# Comparing shear modulus, bulk modulus and maximum atomic spin moment across crystals that contain oxygen

This table covers 6 crystals that contain oxygen. For each one it gives the shear modulus, bulk modulus and maximum atomic spin moment. We calculated these with PBEsol, using VASP.

\begin{tabular}{lrrrr}
\hline
crystal & structure & shear modulus (GPa) & bulk modulus (GPa) & max. spin moment of an atom (μB) \\
\hline
MgTi2O4 & spinel & 57.4 & 185.5 & 0.13 \\
Sc2TiBiO6 & R3 & 57.5 & 151.9 & 0.31 \\
Sr2YFeO6 & Fm-3m & 61.2 & 153.5 & 2.32 \\
Sr2MnFeO6 & P4/mmm & 106.8 & 168.2 & 2.79 \\
NbMnO4 & Cmmm & 76.3 & 143.2 & 3.54 \\
AlFeBi2O6 & R3 & 55.4 & 126.3 & 3.95 \\
\hline
\end{tabular}

- There is a trend in the table. Crystals with a higher bulk modulus tend to have a smaller maximum atomic spin moment.
- The trend does not hold for Sr2MnFeO6 and Sc2TiBiO6. Sr2MnFeO6 has a bulk modulus of 168.2 GPa and Sc2TiBiO6 one of 151.9 GPa. Still, the maximum atomic spin moment of Sr2MnFeO6 is larger: 2.79 μB against 0.31 μB.
- In the table, the maximum atomic spin moment ranges from 0.13 μB for MgTi2O4 to 3.95 μB for AlFeBi2O6. So AlFeBi2O6 has the largest maximum atomic spin moment and MgTi2O4 the smallest maximum atomic spin moment.
- Taking only the 3 crystals that contain iron, the mean maximum atomic spin moment is 3.02 μB. Taking all the others, it is 1.33 μB.